### Debye temperature and mean nearest-neighbour distance for a set of crystals that contain tantalum

The table below lists the Debye temperature and mean nearest-neighbour distance of 11 crystals that contain tantalum, which we calculate with PET-OMat-S in UPET.

\begin{tabular}{lrr}
\hline
crystal & elastic Debye temperature (K) & mean nearest-neighbour distance (Å) \\
\hline
Sc2TaNbN4 (P-6m2) & 727.5 & 2.217 \\
TaNbN2 (Fdd2) & 652.3 & 2.232 \\
Ta3NbN4 (Imm2) & 607.2 & 2.213 \\
Ta3Nb3C4N2 (C2) & 541.9 & 2.127 \\
TaCo5 (C2/m) & 413.1 & 2.453 \\
TaNb2P3 (P2/m) & 383.6 & 2.500 \\
TaNb3P4 (C2/m) & 366.3 & 2.496 \\
Hf3TaSiGe (Ama2) & 353.5 & 2.710 \\
Ta3ZnGa (Cmmm) & 346.3 & 2.568 \\
TaNbV2Se8 (P-1) & 306.7 & 2.523 \\
MgTaPt2 (P4/mmm) & 300.4 & 2.808 \\
\hline
\end{tabular}

The table shows a general tendency for the mean nearest-neighbour distance to decrease as the Debye temperature increases, although not in every case. The tendency does not hold for Sc2TaNbN4 and Ta3Nb3C4N2. With 727.5 K against 541.9 K, Sc2TaNbN4 has the higher Debye temperature, yet its mean nearest-neighbour distance is larger: 2.217 Å against 2.127 Å. Another exception appears with Hf3TaSiGe and TaNbV2Se8. The Debye temperature of Hf3TaSiGe is higher, 353.5 K compared with 306.7 K for TaNbV2Se8, but its mean nearest-neighbour distance (2.710 Å) is larger than that of TaNbV2Se8 (2.523 Å). The mean nearest-neighbour distance is largest for MgTaPt2, at 2.808 Å, and smallest for Ta3Nb3C4N2, at 2.127 Å.